For this report I calculated the minimum direct gap and effective hole mass of 6 crystals of space group Imm2, using rSCAN in VASP 6.6.1, and the results are gathered in the table below. Before these calculations, the structures were relaxed using a different method, PBE.

```
crystal,minimum direct gap (eV),hole mass (mₑ)
Mg3ZnO4,3.27,2.0
Si2SnC3,1.49,0.6
NaS2N,0.98,2.5
Al3Ga2Sb4As,0.81,0.1
Al3In2Sb4As,0.71,0.1
AlGa2Sb2P,0.45,0.1
```

The mean effective hole mass is 0.1 mₑ for the 3 crystals that contain antimony and 1.7 mₑ for all the others. In most cases a larger effective hole mass goes with a larger minimum direct gap. NaS2N goes against this. Its effective hole mass is larger than that of Mg3ZnO4 (2.5 mₑ against 2.0 mₑ), yet its minimum direct gap is smaller (0.98 eV against 3.27 eV).